# Crystals of space group Cmc2_1 that contain nitrogen: formation energy and lattice parameter c

Listed below are 9 crystals of space group Cmc2_1 that contain nitrogen. For each, the formation energy and lattice parameter c were calculated with SevenNet-0, using SevenNet 0.13.0.

| crystal | formation energy (eV/atom) | c (Å) |
|---|---|---|
| Si2N2O | −1.6882 | 4.900 |
| Ge2N2O | −0.5946 | 5.192 |
| Al2InN3 | −0.9394 | 5.236 |
| Zn2GaNO2 | −1.1461 | 5.302 |
| Ti2SN2 | −1.2880 | 5.309 |
| Ga2InN3 | −0.3016 | 5.397 |
| Ti2N2O | −1.8571 | 5.402 |
| Mg2SbN3 | −0.4192 | 5.460 |
| Hf2N2O | −2.0512 | 5.833 |

The largest lattice parameter c in the table belongs to Hf2N2O, at 5.833 Å. The smallest belongs to Si2N2O, at 4.900 Å. The formation energy and the lattice parameter c show no clear relation in this table.